This table gathers calculated density and volume per atom for 17 crystals of two elements. The calculations were done in CP2K with optB88-vdW. Unlike the other columns, the mean atomic mass is not calculated here but taken from the formula.

```
crystal           density (g/cm³)  volume per atom (Å³)  mean atomic mass (u)
WMo (CsCl type)            14.591                 15.92                 139.9
Nb4W5 (P-3m1)              14.130                 16.86                 143.4
TaNb (CsCl type)           12.561                 18.10                 136.9
TaSi (rock salt)           10.106                 17.17                 104.5
HfO2 (Pbcn)                 9.650                 12.07                  70.2
InMo (CsCl type)            9.444                 18.53                 105.4
NbAs (I4_1md)               7.735                 18.01                  83.9
NbB2 (P6/mmm)               6.742                  9.40                  38.2
Ge3Sb4 (Fd-3m)              5.455                 30.66                 100.7
GaSe (C2/m)                 4.720                 26.16                  74.3
SiSn (Pmma)                 4.351                 28.01                  73.4
ScN (P6_3/mmc)              3.639                 13.45                  29.5
SiC (wurtzite)              3.176                 10.48                  20.0
Si3Ge (P2/m)                3.072                 21.20                  39.2
Si7Sn (P-43m)               2.958                 22.12                  39.4
AlP (rock salt)             2.921                 16.47                  29.0
SiS2 (P6_3/mmc)             2.777                 18.38                  30.7
```

On the whole, the density goes up with the mean atomic mass: where the mean atomic mass is higher, the density tends to be higher too. Not every pair fits. Ge3Sb4 has a mean atomic mass of 100.7 u and HfO2 one of 70.2 u, so the mean atomic mass of Ge3Sb4 is higher, but the density of Ge3Sb4 is lower: 5.455 g/cm³, compared with 9.650 g/cm³ for HfO2.

Because density equals the mean atomic mass over the volume per atom, a crystal with heavier atoms can still be the less dense one if those atoms take up enough room. This is what happens for Ge3Sb4, with a volume per atom of 30.66 Å³ against 12.07 Å³ for HfO2. The highest density belongs to WMo (14.591 g/cm³). The lowest density belongs to SiS2 (2.777 g/cm³).